### Degree of spin polarisation near the Fermi level, density of states near the Fermi level and net spin moment per atom for a set of crystals that contain iridium

Calculations with PBEsol in FLEUR have given us the degree of spin polarisation near the Fermi level, density of states near the Fermi level and net spin moment per atom of 8 crystals that contain iridium, which are set out in the table below. Before these calculations, the crystal structures had been relaxed with r2SCAN. No calculation stands behind the mean atomic mass, which we obtained from the formula of each crystal.

| crystal | structure | mean atomic mass (u) | degree of spin polarisation (%) | DOS within 0.2 eV of the Fermi level (states/eV per atom) | net moment per atom (μB) |
|---|---|---|---|---|---|
| Fe2IrSn | F-43m | 105.7 | 16.07 | 0.61 | 1.32 |
| AlCoCuIr | P3m1 | 85.4 | 9.15 | 0.93 | 0.33 |
| MnGa4Ir3 | Im-3m | 113.8 | 65.25 | 0.55 | 0.14 |
| Ga4CoIr3 | Im-3m | 114.3 | 34.97 | 0.41 | 0.06 |
| Al4CoPtIr2 | Cmmm | 93.3 | 2.37 | 0.36 | 0.12 |
| CoNiCuIr | P3m1 | 93.3 | 34.02 | 1.07 | 0.70 |
| CoCuRhIr | P3m1 | 104.4 | 14.61 | 1.01 | 0.69 |
| CoCuAgIr | P3m1 | 105.6 | 29.50 | 0.95 | 0.56 |

Looking across the table, the degree of spin polarisation near the Fermi level and the mean atomic mass mostly move together, so that a higher degree of spin polarisation near the Fermi level usually comes with a higher mean atomic mass. Against this trend, CoNiCuIr combines a higher degree of spin polarisation near the Fermi level than Fe2IrSn (34.02 % versus 16.07 %) with a mean atomic mass that is lower (93.3 u versus 105.7 u).